## Table of maximum instantaneous d-shell moment and maximum lasting d-shell moment for crystals of four elements

For 11 crystals of four elements the calculated maximum instantaneous d-shell moment and maximum lasting d-shell moment are given below. The calculations used PBEsol+DMFT and were run in w2dynamics. These calculations start from structures relaxed earlier with r2SCAN+D3(BJ). The DMFT results are for the paramagnetic state at 600 K. Unlike the other columns, the mean atomic mass is taken from the formula rather than calculated. These results say nothing about whether every one of these crystals can actually be made, and some are known only from calculations.

```
crystal      structure  mean atomic mass (u)  max. instantaneous moment of a d shell (μB)  max. lasting moment of a d shell (μB)
NbPt2Te3Se3       P3m1                   123                                          1.8                                  0.373
Hf2VTe2S4         C2/m                    88                                          2.3                                  1.750
WMoSe2S2          P3m1                    84                                          1.7                                  0.000
WMo3Se4S4           Cm                    76                                          1.7                                  0.077
TiWSe2S2          P3m1                    76                                          1.5                                  0.062
V2WSe4S2          P3m1                    74                                          1.9                                  0.552
WMo3SeS7            Cm                    65                                          1.7                                  0.000
Zr3TiSe4S4          Cm                    64                                          1.4                                  0.044
TiMoSe2S2         P3m1                    61                                          1.8                                  0.050
Ti2VTe2S4         C2/m                    59                                          2.4                                  1.989
FeSn2C6N6          P-3                    30                                          1.4                                  0.030
```

The 3 crystals that contain vanadium have a mean maximum instantaneous d-shell moment of 2.2 μB, the others one of 1.6 μB. On the whole, the maximum lasting d-shell moment rises with the maximum instantaneous d-shell moment: where the maximum instantaneous d-shell moment is larger, the maximum lasting d-shell moment is mostly larger too. Compare WMoSe2S2 and Zr3TiSe4S4: maximum instantaneous d-shell moment 1.7 μB and 1.4 μB, maximum lasting d-shell moment 0.000 μB and 0.044 μB. Here the crystal with the larger maximum instantaneous d-shell moment has the smaller maximum lasting d-shell moment, against the trend.